### Crystals that contain oxygen, calculated minimum direct gap and effective hole mass

Logged here are 11 crystals that contain oxygen with their minimum direct gap and effective hole mass, computed at the vdW-DF2 level using SIESTA. The crystal structures had been relaxed beforehand with PBE.

| crystal | minimum direct gap (eV) | hole mass (mₑ) |
|---|---|---|
| Ba2SrTi3O9 (P-3m1) | 1.970 | 1.203 |
| LuYSi2O7 (C2) | 4.686 | 2.721 |
| LaLu2BiO6 (P-3m1) | 1.885 | 1.657 |
| AlGaIn2O6 (R3) | 2.023 | 1.801 |
| Zn3CdO4 (Amm2) | 0.380 | 0.264 |
| MgZn3O4 (P-43m) | 1.596 | 0.653 |
| LaSc2BiO6 (P-3m1) | 2.199 | 1.616 |
| Ba2NbInO6 (P4/mmm) | 1.343 | 0.671 |
| GaIn2BiO6 (R3) | 2.438 | 2.844 |
| LaGa2BiO6 (P-3m1) | 2.535 | 2.391 |
| Zn3As2O8 (C2/c) | 2.248 | 5.385 |

On the whole, crystals with a larger minimum direct gap also have a larger effective hole mass. The tendency is not without exceptions. LuYSi2O7 goes against this: its minimum direct gap is larger than that of Zn3As2O8 (4.686 eV against 2.248 eV), yet its effective hole mass is smaller (2.721 mₑ against 5.385 mₑ). Of the crystals listed, Zn3As2O8 has the largest effective hole mass, at 5.385 mₑ, whilst Zn3CdO4 has the smallest, at 0.264 mₑ.